# Computed minimum direct gap, basal-plane lattice thermal conductivity at 300 K and minimum optical phonon frequency of crystals of space group I4/mmm

The table lists 6 crystals of space group I4/mmm with their minimum direct gap, basal-plane lattice thermal conductivity at 300 K and minimum optical phonon frequency, calculated with PBEsol in Quantum ESPRESSO.

| crystal | minimum direct gap (eV) | basal-plane lattice thermal conductivity at 300 K (W/(m K)) | min. optical phonon at Γ (cm⁻¹) |
|---|---|---|---|
| Sc2InN3 | 0.48 | 18 | 132 |
| MgZn2O3 | 2.69 | 13 | 126 |
| Sr2TiO4 | 2.15 | 6 | 112 |
| Sr2HgN2 | 0.84 | 5 | 87 |
| MgC2 | 3.30 | 5 | 169 |
| BaCu2S2 | 0.34 | 2 | 77 |

Among these crystals, BaCu2S2 has the lowest minimum optical phonon frequency, 77 cm⁻¹, while that of MgC2 is highest, 169 cm⁻¹. A larger minimum direct gap tends to go with a higher minimum optical phonon frequency in this table. For Sr2TiO4 and Sc2InN3, the minimum direct gap is 2.15 eV and 0.48 eV, and the minimum optical phonon frequency is 112 cm⁻¹ and 132 cm⁻¹. Here the crystal with the larger minimum direct gap has the lower minimum optical phonon frequency, against the tendency.